Crystals of three elements: calculated elastic constant C44, density, mean nearest-neighbour distance and elastic constant C33

The values below are elastic constant C44, density, mean nearest-neighbour distance and elastic constant C33 of 12 crystals of three elements, computed with PET-OMAD-S as implemented in UPET 0.3.1.

\begin{tabular}{lrrrrr}
\hline
crystal & structure & C44 (GPa) & density (g/cm³) & mean nearest-neighbour distance (Å) & C33 (GPa) \\
\hline
TiTaCu2 & P-6m2 & 36 & 10.21 & 2.722 & 236.8 \\
In2PdSi2 & P-3m1 & 11 & 6.48 & 2.573 & 99.9 \\
SrGa2H2 & P-3m1 & 41 & 5.07 & 1.867 & 59.8 \\
AlW2C & R-3m & 0 & 12.93 & 2.299 & 396.1 \\
HfTa5C6 & P-3m1 & 214 & 14.37 & 2.226 & 447.8 \\
CdPt2Sn & P-6m2 & 54 & 12.97 & 2.733 & 252.0 \\
BaSrGa10 & P6/mmm & 12 & 6.00 & 2.824 & 83.5 \\
ZrHf3Mo8 & R3m & 42 & 10.96 & 2.802 & 247.8 \\
TiAlC2 & P4/mmm & 45 & 4.18 & 2.139 & 410.4 \\
LiNbO3 & R-3 & 21 & 4.45 & 1.935 & 112.6 \\
CsIn4Se3 & P4/mmm & 1 & 5.20 & 3.051 & 13.4 \\
MoTeO6 & P4/mmm & 59 & 4.64 & 1.907 & 470.3 \\
\hline
\end{tabular}

The elastic constant C44 generally follows the elastic constant C33: a higher elastic constant C33 mostly comes with a higher elastic constant C44. AlW2C has a higher elastic constant C33 than SrGa2H2 (396.1 GPa against 59.8 GPa), yet its elastic constant C44 is lower: 0 GPa against 41 GPa. For the 3 crystals that contain carbon, the mean elastic constant C33 comes to 418.1 GPa. The remaining crystals average 175.1 GPa. Of all entries, MoTeO6 has the highest elastic constant C33, 470.3 GPa, and CsIn4Se3 the lowest, 13.4 GPa.